For 11 crystals that contain palladium, the minimum optical phonon frequency, density and maximum zone-centre phonon frequency without LO shift were calculated with PET-OMat-S, using UPET. The values are collected below.

```
crystal         structure  min. optical phonon at Γ (cm⁻¹)  density (g/cm³)  max. phonon at Γ, no LO shift (cm⁻¹)
PdPtSi4              R-3m                            44.04              7.4                                 323.4
PdWSi        half-Heusler                           159.50             10.3                                 214.5
CoAgPdSn               Pm                            70.47              9.9                                 198.9
CoPdSi2              P4mm                           146.19              7.1                                 372.4
LuPd2              I4/mmm                           102.55             11.7                                 144.5
Mn3CoNiPd            P4mm                           109.57              8.2                                 269.2
ZrInAuPd             P4mm                            60.92             10.7                                 175.8
Eu2AlPd2             Fdd2                            59.60              7.8                                 302.5
MnFe2Ni12Pd          R-3m                            93.21              8.9                                 299.2
Pd2SiGe            Pmn2_1                            82.76              8.2                                 347.9
Ni4Pd                Immm                           106.77              9.6                                 255.8
```

No crystal here has a minimum optical phonon frequency above that of PdWSi, which is 159.50 cm⁻¹, and none has one below that of PdPtSi4, which is 44.04 cm⁻¹. Sorted by density, the crystals show no clear pattern in their minimum optical phonon frequencies.

Calculations of this kind do not show whether all of these crystals can be made. Some of them exist only on paper.